Sheets that contain selenium compared by layer spacing and effective hole mass

All values in the table are calculated. They cover the layer spacing and effective hole mass of 6 sheets that contain selenium and come from LDA runs in SIESTA.

<table>
<tr><th>crystal</th><th>form</th><th>layer spacing (Å)</th><th>hole mass (mₑ)</th></tr>
<tr><td>In4Te2SeS</td><td>2 layers</td><td>8.4370</td><td>1.52</td></tr>
<tr><td>WMoSe4</td><td>2 layers</td><td>6.4125</td><td>1.38</td></tr>
<tr><td>MoSe2</td><td>3 layers</td><td>6.3598</td><td>0.91</td></tr>
<tr><td>HfSeS</td><td>2 layers</td><td>5.8317</td><td>0.19</td></tr>
<tr><td>HfPtSe3S</td><td>2 layers</td><td>5.7164</td><td>0.55</td></tr>
<tr><td>GeSn2Se3S3</td><td>2 layers</td><td>5.6495</td><td>0.46</td></tr>
</table>

At the top end, In4Te2SeS reaches a layer spacing of 8.4370 Å, and at the bottom end GeSn2Se3S3 has 5.6495 Å. On the whole, the effective hole mass is larger where the layer spacing is larger. Not every pair fits. HfSeS has a layer spacing of 5.8317 Å and HfPtSe3S one of 5.7164 Å, yet the effective hole mass of HfSeS (0.19 mₑ) is smaller than that of HfPtSe3S (0.55 mₑ).